## The outward shift of the neighbours and maximum gap near the Fermi level of point defects in crystals that contain zinc

Using the unnamed code, the outward shift of the neighbours and maximum gap near the Fermi level of 11 point defects in crystals that contain zinc were calculated with r2SCAN. The results are set out in the table below.

| crystal | crystal structure | defect | mean outward shift of neighbours (Å) | max. gap near the Fermi level (eV) |
|---|---|---|---|---|
| Zn3Hg2S5 | R3m | S vacancy (site 2 of 5), cell of 29 atoms | −0.198 | 0.9 |
| MgZn4O5 | R3m | O vacancy (site 1 of 5), cell of 29 atoms | −0.125 | 1.3 |
| Mg2ZnCdO4 | P3m1 | Zn vacancy, cell of 31 atoms | 0.184 | 1.3 |
| MgZn7O8 | Amm2 | Zn vacancy (site 2 of 4), cell of 31 atoms | 0.190 | 1.4 |
| Zn3TeO6 | R3 | Te vacancy, cell of 39 atoms | 0.257 | 1.5 |
| ZnCd2Se2S | I-4m2 | Se vacancy, cell of 29 atoms | −0.085 | 1.6 |
| MgZn2O3 | P6_3mc | Zn-on-Mg antisite, cell of 48 atoms | 0.013 | 1.8 |
| Sr2ZnMoO6 | I4/m | O vacancy (6-fold site), cell of 29 atoms | 0.063 | 1.9 |
| MgZn5O6 | Cm | O vacancy (site 3 of 6), cell of 35 atoms | −0.154 | 2.1 |
| Mg2ZnO3 | P2/m | O vacancy (site 4 of 4), cell of 47 atoms | −0.035 | 2.5 |
| Mg5ZnO6 | Cm | Mg vacancy (site 5 of 5), cell of 35 atoms | 0.188 | 3.3 |

The maximum gap near the Fermi level and the outward shift of the neighbours of these crystals do not appear to be related in any clear way. The largest outward shift of the neighbours in the table belongs to the Te vacancy in Zn3TeO6, at 0.257 Å, and the smallest to the S vacancy in Zn3Hg2S5, at −0.198 Å.